### Maximum atomic spin moment and maximum gap near the Fermi level of point defects in crystals that contain lithium

So what we're looking at is maximum atomic spin moment and maximum gap near the Fermi level for 8 point defects in crystals that contain lithium, all calculated with PBEsol in the unnamed plane-wave code.

```
crystal    crystal structure                                       defect  max. spin moment of an atom (μB)  max. gap near the Fermi level (eV)
LiO                 P6_3/mmc  middle pair of Co dopants, cell of 72 atoms                             1.288                               0.364
Li2VAlO4                Pmmn                 Li vacancy, cell of 31 atoms                             1.242                               2.307
LiLa2FeO6                R-3             O interstitial, cell of 41 atoms                             2.215                               0.548
LiSiBO4                  I-4                   Ni-doped, cell of 35 atoms                             1.748                               3.804
Li4HN                 I4_1/a                   Si-doped, cell of 60 atoms                             0.210                               0.928
LiCr3O8                 Pnnm    O vacancy (site 1 of 3), cell of 47 atoms                             2.074                               0.387
Li3BiO4                 P2/c   Li vacancy (site 2 of 3), cell of 31 atoms                             0.154                               1.563
Li2MnO3                 C2/m    O vacancy (site 2 of 2), cell of 35 atoms                             2.691                               1.213
```

The maximum gap near the Fermi level spans from 0.364 eV for LiO (middle pair of Co dopants) up to 3.804 eV for Ni-doped LiSiBO4. Maximum gap near the Fermi level and maximum atomic spin moment don't seem to be connected in any clear way for these crystals.